What follows is a table of 10 films that contain boron. For each, the surface energy, mean nearest-neighbour distance and minimum direct gap come from calculations with PBEsol, carried out in GPAW 26.7.0.

```
crystal,crystal structure,film,surface energy (J/m²),mean nearest-neighbour distance (Å),minimum direct gap (eV)
BN(110),zinc blende,6.4 Å,3.190,1.5055,2.5
LaB6(111),Pm-3m,4.8 Å,1.896,1.8096,0.3
Al2BP3(100),I-4m2,7.2 Å,0.966,2.1574,0.9
Al2BAs3(11-20),P3m1,7.6 Å,0.626,2.2428,0.9
BPS4(100),I-4,7.9 Å,0.593,1.9354,2.2
GaBSb2(11-20),P3m1,4.0 Å,0.453,2.2875,1.0
InBAsP(11-20),P3m1,7.4 Å,0.324,2.1066,1.1
RbBSe3(001),P2_1/c,5.9 Å,0.261,2.2737,1.6
InBP2(11-20),R3m,3.6 Å,0.261,2.0368,1.2
InBAs2(11-20),R3m,5.7 Å,0.198,2.1402,0.6
```

Of all the crystals in the table, BN(110) has the largest minimum direct gap, at 2.5 eV, and LaB6(111) has the smallest, at 0.3 eV. The minimum direct gap does not appear to follow the mean nearest-neighbour distance in any clear way for this set of crystals.